Using the unnamed code and the r2SCAN method, we computed the minimum optical phonon frequency and mean nearest-neighbour distance for 13 crystals that contain thorium, and the table gathers them in one place.

| crystal | min. optical phonon at Γ (cm⁻¹) | mean nearest-neighbour distance (Å) |
|---|---|---|
| ThPt3 (Cu3Au type) | 91.20 | 2.98 |
| ThNiSn (half-Heusler) | 141.51 | 2.84 |
| Th2SbN2 (I4/mmm) | 62.13 | 2.60 |
| ThGeO4 (I4_1/a) | 111.86 | 1.87 |
| ThGa2C (R-3m) | -254.52 | 2.11 |
| ThRh2Si2 (I4/mmm) | 114.01 | 2.57 |
| ThCo2H2 (P6/mmm) | 127.23 | 1.95 |
| ThOs2Si2 (I4/mmm) | 96.33 | 2.57 |
| ThAl2C (R-3m) | -280.76 | 2.12 |
| ThKCuS3 (Cmcm) | 48.77 | 2.57 |
| ThP2C (R-3m) | -305.26 | 2.00 |
| ThPtSn (half-Heusler) | 108.25 | 2.94 |
| ThPd2H2 (P6/mmm) | 58.82 | 1.98 |

The mean nearest-neighbour distance does not appear to follow the minimum optical phonon frequency in any clear way for this set of crystals. The crystals ThGeO4 and ThRh2Si2 have nearly the same minimum optical phonon frequency, 111.86 cm⁻¹ and 114.01 cm⁻¹, yet their mean nearest-neighbour distance differs clearly: 1.87 Å against 2.57 Å. No crystal here exceeds ThPt3 in mean nearest-neighbour distance, which reaches 2.98 Å, and none falls below ThGeO4, at 1.87 Å. If any phonon frequency in the table is negative, the structure has an imaginary mode. That is enough to say that the crystal is not stable in this form.